**Mean nearest-neighbour distance and density of states near the Fermi level of films with (010) faces**

The table below lists the mean nearest-neighbour distance and density of states near the Fermi level of 19 films with (010) faces, all of which I calculated with PBE in GPAW 26.7.0.

```
crystal           crystal structure                     film  mean nearest-neighbour distance (Å)  DOS within 0.2 eV of the Fermi level (states/eV per atom)
TiAl6Mo(010)                   C2/m                    3.8 Å                                2.622                                                      1.111
WSiGe(010)                     Cmmm                    4.0 Å                                2.573                                                      1.020
TiWSi2(010)                   P-6m2                    7.4 Å                                2.540                                                      0.821
Ni2SiGe(010)                 Pmn2_1                    5.4 Å                                2.355                                                      0.807
Mo2AsP(010)                  Pmc2_1                    6.4 Å                                2.394                                                      0.702
Te(010)                       Pm-3m                   13.7 Å                                3.097                                                      0.692
CoCuSi2(010)                 Pmc2_1                    5.8 Å                                2.336                                                      0.647
TaNbGa6(010)                   C2/m                    7.7 Å                                2.648                                                      0.537
ZrTiSi2(010)                 P2_1/m                    5.6 Å                                2.507                                                      0.530
ZrSn2(010)                     Fddd                    7.3 Å                                2.966                                                      0.529
Pt4SiGe(010)                   C2/m                    8.0 Å                                2.439                                                      0.522
W3Si5Ge(010)                   Imm2                    9.8 Å                                2.583                                                      0.518
ZrTa4C5(010)                   Immm                    4.5 Å                                2.169                                                      0.450
WMoSi4(010)                    Cmmm                   11.8 Å                                2.566                                                      0.420
Hf2TaNbC4(010)                 C2/m                    6.4 Å                                2.122                                                      0.416
Nb3W3Si8As4(010)                  –  12 Å, As at the surface                                2.627                                                      0.393
Al3Ag(010)                     C2/m                    4.4 Å                                2.772                                                      0.353
NiPtSi2(010)                 Pmn2_1                   10.8 Å                                2.352                                                      0.353
CoAgAs4(010)                 P2_1/c                    6.0 Å                                2.331                                                      0.270
```

Sorting the crystals by density of states near the Fermi level brings no clear order into their mean nearest-neighbour distance. A mean density of states near the Fermi level of 0.821 states/eV per atom for the 3 crystals that contain titanium stands against a mean of 0.539 states/eV per atom for all others.